Basal-plane Drude plasma energy, lattice parameter c, density and product of resistivity and mean free path of crystals with the hcp structure

Here we look at 7 crystals with the hcp structure. For each of them the table gives the basal-plane Drude plasma energy, lattice parameter c, density and product of resistivity and mean free path, calculated with LDA in VASP 6.6.1.

| crystal | basal-plane Drude plasma energy (eV) | c (Å) | density (g/cm³) | resistivity × mean free path (×10⁻¹⁶ Ω m²) |
|---|---|---|---|---|
| Al | 12.7 | 4.6967 | 2.80 | 4.7 |
| Ir | 8.7 | 4.3984 | 22.73 | 3.8 |
| Zn | 8.7 | 4.7284 | 7.97 | 9.0 |
| In | 10.0 | 5.4521 | 7.68 | 6.9 |
| Ru | 8.7 | 4.2222 | 12.79 | 4.5 |
| Ti | 4.0 | 4.5357 | 4.93 | 10.9 |
| Fe | 6.9 | 3.8099 | 9.69 | 4.0 |

Crystals with a larger product of resistivity and mean free path tend to have a lower density. Zn and Al are one example that goes against this tendency. Zn has the larger product of resistivity and mean free path (9.0 ×10⁻¹⁶ Ω m² against 4.7 ×10⁻¹⁶ Ω m²), but its density is higher: 7.97 g/cm³ against 2.80 g/cm³. Among the crystals in the table, Ti has the largest product of resistivity and mean free path (10.9 ×10⁻¹⁶ Ω m²), and Ir has the smallest product of resistivity and mean free path (3.8 ×10⁻¹⁶ Ω m²).